# Crystals with the half-Heusler structure: Poisson's ratio, band gap and mean nearest-neighbour distance

Here are 12 crystals with the half-Heusler structure with their Poisson's ratio, band gap and mean nearest-neighbour distance. The values come from PBEsol calculations run in VASP 6.6.1.

```
crystal  Poisson's ratio  band gap (eV)  mean nearest-neighbour distance (Å)
NaSrP              0.266           1.57                               3.0226
LiInSn             0.255           0.00                               2.8928
HfRhBi             0.325           0.30                               2.7432
LiMgP              0.193           1.40                               2.5844
LiZnAs             0.207           0.68                               2.5472
LiZnP              0.190           1.15                               2.4580
AlCuRu             0.455           0.00                               2.4291
NiMoSi             0.394           0.00                               2.3986
NbFeP              0.288           0.47                               2.3815
CoNiSi             0.457           0.00                               2.2908
LiMgN              0.177           2.36                               2.1498
LiZnN              0.204           0.68                               2.1041
```

The highest Poisson's ratio here belongs to CoNiSi, at 0.457. The lowest Poisson's ratio belongs to LiMgN, at 0.177. Broadly, the crystals with a larger band gap are the ones with a lower Poisson's ratio, though there are exceptions. NaSrP doesn't fit that tendency. Its band gap is larger than that of LiZnN (1.57 eV against 0.68 eV), yet its Poisson's ratio is higher (0.266 against 0.204). HfRhBi also goes against the trend when compared with LiInSn. Its band gap is larger at 0.30 eV against 0.00 eV, while its Poisson's ratio is higher at 0.325 against 0.255. For the 6 crystals that contain lithium, the mean Poisson's ratio is 0.204. For all the others it is 0.364.